Calculated with PBE+D3(BJ) in VASP, the density and volume per atom of 11 crystals of space group Pmm2 are collected in the table below.

```
crystal     density (g/cm³)  volume per atom (Å³)
TiW2MoSe8             7.896                  20.0
AlB3Sb2P2             3.922                  19.3
Ti2WMoS8              4.939                  17.7
FeCuPCl               4.377                  17.6
GaIn5Bi5Sb            8.793                  28.5
AlBiO3                7.688                  12.3
Cu3BiP                8.179                  17.5
HfVW2S8               6.549                  18.0
Ta2WMoSe8             8.594                  20.5
GaIn5Bi5P             8.594                  27.7
GaIn5Bi5As            8.740                  27.9
```

At 8.793 g/cm³, the density of GaIn5Bi5Sb is the highest in the set. That of AlB3Sb2P2, 3.922 g/cm³, is the lowest. Taken over the whole table, a higher density is mostly found together with a larger volume per atom. An exception is AlB3Sb2P2 against AlBiO3: AlB3Sb2P2 has the larger volume per atom of the two (19.3 Å³ against 12.3 Å³), yet its density of 3.922 g/cm³ is lower than that of AlBiO3 (7.688 g/cm³). Another exception is HfVW2S8 compared with Cu3BiP. Although the volume per atom of HfVW2S8 is larger (18.0 Å³ versus 17.5 Å³), its density (6.549 g/cm³) is lower than that of Cu3BiP (8.179 g/cm³). Dividing the mean atomic mass (in u) by the volume per atom (in Å³) and multiplying by 1.6605 gives the density in g/cm³. For GaIn5Bi5P 8.594 g/cm³, GaIn5Bi5As 8.740 g/cm³, GaIn5Bi5Sb 8.793 g/cm³, which differ only in one element taken further down its group, the density goes up at each step. Consider Ti2WMoS8 and Cu3BiP: the volumes per atom are nearly equal, 17.7 Å³ and 17.5 Å³, but the densities are 4.939 g/cm³ and 8.179 g/cm³.

It remains open from calculations of this kind whether all these crystals can be made, since some exist only on paper.